Computed net spin moment per atom, lattice parameter a and degree of spin polarisation near the Fermi level of crystals with the half-Heusler structure

We run VASP with PBE on 6 crystals with the half-Heusler structure and report their calculated net spin moment per atom, lattice parameter a and degree of spin polarisation near the Fermi level in the table.

| crystal | net moment per atom (μB) | a (Å) | degree of spin polarisation (%) |
|---|---|---|---|
| LiCeBi | 0.5 | 6.83 | 79.72 |
| ErPtBi | 0.9 | 6.78 | 80.94 |
| TiFeSn | 0.5 | 6.03 | 5.74 |
| MnAuSi | 1.3 | 6.00 | 93.50 |
| MnNiSb | 1.3 | 5.91 | 94.41 |
| CoCuPt | 0.8 | 5.65 | 77.15 |

LiCeBi and ErPtBi have nearly the same degree of spin polarisation near the Fermi level (79.72 % and 80.94 %) but clearly different values of the net spin moment per atom (0.5 μB and 0.9 μB). Where the degree of spin polarisation near the Fermi level is higher, the net spin moment per atom is usually larger too. One exception involves LiCeBi and CoCuPt. The degree of spin polarisation near the Fermi level of LiCeBi is higher (79.72 % against 77.15 %), but its net spin moment per atom is smaller (0.5 μB against 0.8 μB).